## Outward shift of the neighbours, maximum shift of a host atom, defect formation energy and density of states near the Fermi level across point defects in crystals that contain niobium

Calculated outward shift of the neighbours, maximum shift of a host atom, defect formation energy and density of states near the Fermi level for 16 point defects in crystals that contain niobium follow. Method: r2SCAN, program: unnamed code.

| crystal | crystal structure | defect | mean outward shift of neighbours (Å) | max. shift of a host atom (Å) | defect formation energy (eV) | DOS within 0.4 eV of the Fermi level (states/eV per atom) |
|---|---|---|---|---|---|---|
| Nb2WSi3C6 | P3m1 | Nb-on-W antisite, cell of 48 atoms | 0.1 | 0.08 | -1.20 | 0.239 |
| Nb3Ag | P2/m | Ag-on-Nb antisite (site 1 of 2), cell of 32 atoms | 0.0 | 0.12 | 0.27 | 0.801 |
| NbAlCo2 | Heusler | Al-on-Nb antisite, cell of 32 atoms | 0.0 | 0.03 | 0.31 | 0.297 |
| TaNb2C3 | P2/m | C vacancy (site 2 of 4), cell of 23 atoms | 0.1 | 0.08 | 0.43 | 0.339 |
| NbCuPd6 | P4/mmm | Pd vacancy (next to 4 Nb and 8 Pd), cell of 31 atoms | -0.1 | 0.07 | 1.65 | 0.671 |
| Nb4P3C | P3m1 | C vacancy (site 2 of 2), cell of 47 atoms | 0.2 | 0.24 | 2.05 | 0.505 |
| TaNb3Se8 | P2/m | Se vacancy (site 3 of 4), cell of 23 atoms | 0.3 | 0.39 | 2.91 | 0.591 |
| ScNbB2 | Pmn2_1 | B vacancy (site 2 of 2), cell of 31 atoms | 0.2 | 0.24 | 2.93 | 0.528 |
| Nb2Cr2CN | P2_1/m | Cr vacancy (next to 1 C), cell of 23 atoms | 0.0 | 0.09 | 3.10 | 0.450 |
| Nb3Ru | P4/mmm | Ru vacancy, cell of 31 atoms | 0.0 | 0.05 | 3.60 | 0.674 |
| Ta2NbN3 | P3 | N vacancy (next to 2 Nb and 3 Ta), cell of 35 atoms | 0.0 | 0.07 | 3.60 | 0.183 |
| TiNb3N4 | P-6m2 | Nb vacancy (site 1 of 2), cell of 31 atoms | 0.1 | 0.15 | 4.05 | 0.412 |
| Ta3Nb2C5 | R-3m | Ta vacancy (site 1 of 2), cell of 39 atoms | 0.1 | 0.11 | 4.19 | 0.290 |
| Nb6BiSb | Pm-3 | Bi vacancy, cell of 31 atoms | -0.1 | 0.06 | 4.32 | 0.786 |
| TaNb4N5 | P-6m2 | N vacancy (site 2 of 3), cell of 39 atoms | 0.0 | 0.02 | 4.85 | 0.202 |
| TiTaNb2C4 | P2/m | Nb vacancy (site 1 of 2), cell of 31 atoms | 0.0 | 0.09 | 5.18 | 0.256 |

Density of states near the Fermi level is highest for the Ag-on-Nb antisite in Nb3Ag, at 0.801 states/eV per atom, and lowest for the N vacancy in Ta2NbN3, at 0.183 states/eV per atom. No clear link between density of states near the Fermi level and maximum shift of a host atom appears in these data. The 6 crystals that contain tantalum have a mean density of states near the Fermi level of 0.310 states/eV per atom. The others average 0.536 states/eV per atom. The defects are treated as neutral, with energies for atom exchange against the pure elements.